Densities of states near the Fermi level across crystals that contain molybdenum

For this table we took 13 crystals that contain molybdenum and ran PBE calculations in SIESTA to get their densities of states near the Fermi level. We did not relax the structures in these runs. That had been done beforehand with PBEsol. We did not compute the mean atomic mass. We just read it off the chemical formula.

\begin{tabular}{lrrr}
\hline
crystal & structure & mean atomic mass (u) & DOS within 0.2 eV of the Fermi level (states/eV per atom) \\
\hline
ZrCo4Mo & F-43m & 70 & 1.651 \\
TiNbMo2 & Heusler & 83 & 1.082 \\
Ta2CoMo & Heusler & 129 & 0.736 \\
TaMo & CsCl type & 138 & 0.577 \\
Ti3MoSi3Ge & Pm & 50 & 0.571 \\
HfMo2N3 & P-3m1 & 69 & 0.502 \\
TaCrMo2N4 & P-6m2 & 60 & 0.459 \\
MoP & WC type & 63 & 0.380 \\
Zr2MoC2N & P3m1 & 53 & 0.367 \\
HfVMoC2 & R3m & 70 & 0.308 \\
Zr3MoN4 & Cmmm & 53 & 0.306 \\
MoP2 & C2/m & 53 & 0.219 \\
MoB2 & P6\_3/mmc & 39 & 0.213 \\
\hline
\end{tabular}

The highest density of states near the Fermi level in the table belonged to ZrCo4Mo (1.651 states/eV per atom), and the lowest density of states near the Fermi level belonged to MoB2 (0.213 states/eV per atom). Crystals whose mean atomic mass was higher usually had a density of states near the Fermi level that was higher as well, with some exceptions. An exception we marked was HfVMoC2. Its mean atomic mass of 70 u was higher than the 50 u of Ti3MoSi3Ge, but its density of states near the Fermi level of 0.308 states/eV per atom came out lower than the 0.571 states/eV per atom of Ti3MoSi3Ge. Likewise, when we put TaMo next to ZrCo4Mo, TaMo had the higher mean atomic mass at 138 u compared with 70 u, but for density of states near the Fermi level it was the other way round from what the trend suggested, with 0.577 states/eV per atom for TaMo being lower than 1.651 states/eV per atom for ZrCo4Mo.